# Table of electron affinity, minimum direct gap and ionisation energy for films with (10-10) faces

The table below lists the electron affinity, minimum direct gap and ionisation energy of 12 films with (10-10) faces, calculated with r2SCAN in GPAW 26.7.0. Before the calculations, each structure was relaxed using PBE.

```
crystal               crystal structure              film  electron affinity (eV)  minimum direct gap (eV)  ionisation energy (eV)
SiGe(10-10)                    wurtzite  10.3 Å, H-capped                    3.51                    1.068                   4.575
SiC(10-10)                     wurtzite  13.4 Å, H-capped                    2.09                    3.394                   5.125
AlGa2In3As3P3(10-10)               P31m            12.3 Å                    3.81                    1.388                   5.202
CuCl(10-10)                    wurtzite            16.6 Å                    4.12                    1.181                   5.299
CsInI2(10-10)                     P-3m1             9.0 Å                    2.40                    3.039                   5.379
GaP(10-10)                     wurtzite            13.4 Å                    3.84                    1.822                   5.499
CdTe(10-10)                    wurtzite            16.2 Å                    4.11                    1.466                   5.575
Si(10-10)                           R-3   3.4 Å, H-capped                    2.64                    2.972                   5.607
HgS(10-10)                     wurtzite             3.7 Å                    4.48                    1.183                   5.660
GaN(10-10)                     wurtzite            13.9 Å                    4.02                    1.978                   5.955
AlGa5N6(10-10)                     P31m             9.6 Å                    3.78                    2.384                   6.168
ZnS(10-10)                     wurtzite            10.0 Å                    3.55                    2.726                   6.278
```

- As a rule, though not without exception, a crystal with a larger minimum direct gap has a smaller electron affinity.
- Compare GaN(10-10) and SiGe(10-10): the minimum direct gap is 1.978 eV for GaN(10-10) and 1.068 eV for SiGe(10-10), so GaN(10-10) has the larger minimum direct gap. Its electron affinity, however, is larger: 4.02 eV against 3.51 eV.
- The electron affinity ranges from 2.09 eV for SiC(10-10) to 4.48 eV for HgS(10-10).